### Calculated mean nearest-neighbour distance, minimum direct gap and density of crystals of space group Pmm2 that contain nitrogen

For 6 crystals of space group Pmm2 that contain nitrogen, the mean nearest-neighbour distance, minimum direct gap and density were calculated with PBEsol using SIESTA. The results are collected in the following table.

\begin{tabular}{lrrr}
\hline
crystal & mean nearest-neighbour distance (Å) & minimum direct gap (eV) & density (g/cm³) \\
\hline
Al7GaN8 & 1.90 & 3.1 & 3.608 \\
Sc7GaN8 & 2.07 & 2.3 & 3.700 \\
YScAl2N4 & 2.11 & 0.8 & 4.721 \\
AlGa3P3N & 2.22 & 0.6 & 4.022 \\
TaNb3N4 & 2.21 & 0.6 & 9.996 \\
YSc2InN4 & 2.26 & 0.6 & 5.839 \\
\hline
\end{tabular}

The mean nearest-neighbour distance ranges from 1.90 Å for Al7GaN8 to 2.26 Å for YSc2InN4. Crystals with a larger minimum direct gap tend to have a smaller mean nearest-neighbour distance.